# Calculated outward shift of the neighbours and maximum shift of a host atom of point defects in crystals that contain arsenic

The table below lists the outward shift of the neighbours and maximum shift of a host atom of 10 point defects in crystals that contain arsenic, all calculated with PBEsol in GPAW.

| crystal | crystal structure | defect | mean outward shift of neighbours (Å) | max. shift of a host atom (Å) |
|---|---|---|---|---|
| BaCu4As2 | R-3m | As vacancy, cell of 27 atoms | -0.14 | 1.3 |
| ZrHfAs4 | Pmn2_1 | Zr vacancy, cell of 23 atoms | -0.03 | 0.2 |
| AlInAsP | R3m | Al-on-P antisite (next to 1 Al and 3 In), cell of 32 atoms | 0.10 | 0.2 |
| Ga4SbAs3 | P-43m | Ga vacancy, cell of 31 atoms | -0.34 | 0.7 |
| AlGa4As5 | Imm2 | Ga-on-As antisite (next to 4 Ga), cell of 30 atoms | -0.02 | 0.1 |
| Ga2SbAs | P-4m2 | As vacancy, +2.4% biaxial strain in the (001) plane, cell of 31 atoms | -0.38 | 0.6 |
| AlIn3As3P | P3m1 | Al-on-P antisite, cell of 32 atoms | 0.11 | 0.2 |
| Ga6SbAs5 | P3m1 | As vacancy (site 1 of 5), cell of 35 atoms | -0.57 | 2.0 |
| Al2AsP | R3m | As vacancy, +4.5% biaxial strain in the (0001) plane, cell of 27 atoms | -0.16 | 0.5 |
| B2SbAs | P-4m2 | As-on-B antisite, cell of 32 atoms | 0.34 | 0.5 |

On the whole, the outward shift of the neighbours is smaller where the maximum shift of a host atom is larger. An exception is found in the As-on-B antisite in B2SbAs and the Ga-on-As antisite in AlGa4As5, where the crystal with the larger maximum shift of a host atom, the As-on-B antisite in B2SbAs (0.5 Å against 0.1 Å), has the larger outward shift of the neighbours, 0.34 Å against -0.02 Å. Of the crystals listed, the As-on-B antisite in B2SbAs has the largest outward shift of the neighbours, 0.34 Å, and the As vacancy in Ga6SbAs5 the smallest, -0.57 Å. The mean outward shift of the neighbours is -0.33 Å for the 4 crystals that contain gallium and 0.04 Å for all other crystals in the table.